## Volume per atom, maximum zone-centre phonon frequency without LO shift and minimum optical phonon frequency in a set of crystals that contain molybdenum

The table below gives the volume per atom, maximum zone-centre phonon frequency without LO shift and minimum optical phonon frequency of 10 crystals that contain molybdenum, calculated with PET-OMat-S+D3(BJ) in UPET 0.3.1. The mean atomic mass in the table follows from the chemical formula alone.

```
crystal,structure,mean atomic mass (u),volume per atom (Å³),"max. phonon at Γ, no LO shift (cm⁻¹)",min. optical phonon at Γ (cm⁻¹)
TaMo2SbO11,R3m,44.7,15.583,1003.25,-57.75
RbLaMgMoO6,F-43m,44.1,12.572,804.08,-169.67
MoS2,P6_3/mmc,53.4,17.482,462.20,27.72
WMoTeS3,P3m1,83.9,18.998,448.89,30.02
Mo2TeS3,P3m1,69.3,18.909,448.40,30.65
WMoSi4,P2,65.4,13.121,447.34,129.35
WMoTe2S2,P3m1,99.9,20.424,426.11,30.93
Mo4Te3Se5,P3m1,96.8,21.279,338.85,17.99
W2Mo2Te3Se5,P3m1,111.4,21.502,324.50,14.79
MoTeSe,Pnma,100.8,22.349,322.25,22.85
```

At 1003.25 cm⁻¹, the maximum zone-centre phonon frequency without LO shift of TaMo2SbO11 is the highest in the set. At the other end is MoTeSe, with 322.25 cm⁻¹. On the whole, the maximum zone-centre phonon frequency without LO shift and the mean atomic mass move in opposite directions: a higher maximum zone-centre phonon frequency without LO shift mostly goes with a lower mean atomic mass.

For WMoTeS3 and WMoSi4, the relation is reversed. The maximum zone-centre phonon frequency without LO shift of WMoTeS3 is higher (448.89 cm⁻¹ against 447.34 cm⁻¹), but its mean atomic mass is higher (83.9 u against 65.4 u). Of the crystals listed, 6 contain tellurium. Their mean maximum zone-centre phonon frequency without LO shift is 384.83 cm⁻¹, compared with 679.22 cm⁻¹ for the others.

In this table, a negative phonon frequency stands for an imaginary frequency. It means that the structure is not stable in this form.